The following table gives the effective electron mass, band gap and effective hole mass for 9 crystals that contain gallium. The values are results of r2SCAN calculations run in the unnamed code.

| crystal | structure | electron mass (mₑ) | band gap (eV) | hole mass (mₑ) |
|---|---|---|---|---|
| Sc6Al3GaN10 | Amm2 | 0.272 | 0.73 | 0.348 |
| ScGa5N6 | R3 | 0.221 | 2.64 | 0.555 |
| YSc8Ga2InN12 | C2/m | 0.311 | 0.83 | 0.403 |
| GaCd2CuS4 | I-42m | 0.148 | 0.98 | 0.636 |
| Ga2In2SbP3 | Cmm2 | 0.069 | 0.38 | 0.122 |
| ScAl3Ga2N6 | Cm | 0.290 | 3.55 | 1.550 |
| Al3GaInN5 | R3m | 0.264 | 1.50 | 0.709 |
| GaAl3N4 | P-43m | 0.455 | 4.00 | 0.643 |
| Al3Ga2InAs5P | Cm | 0.171 | 1.22 | 0.258 |

Among the entries, GaAl3N4 has the largest band gap, at 4.00 eV, and Ga2In2SbP3 has the smallest band gap, at 0.38 eV. The effective hole mass and the band gap show a broad tendency to go together. Crystals with a larger effective hole mass mostly also have a larger band gap. Against this tendency, YSc8Ga2InN12 has a larger effective hole mass than Al3Ga2InAs5P (0.403 mₑ and 0.258 mₑ) but a smaller band gap (0.83 eV and 1.22 eV). A similar effective hole mass does not imply a similar band gap. For GaCd2CuS4 and GaAl3N4, the effective hole mass is 0.636 mₑ and 0.643 mₑ, respectively, while the band gap is 0.98 eV and 4.00 eV.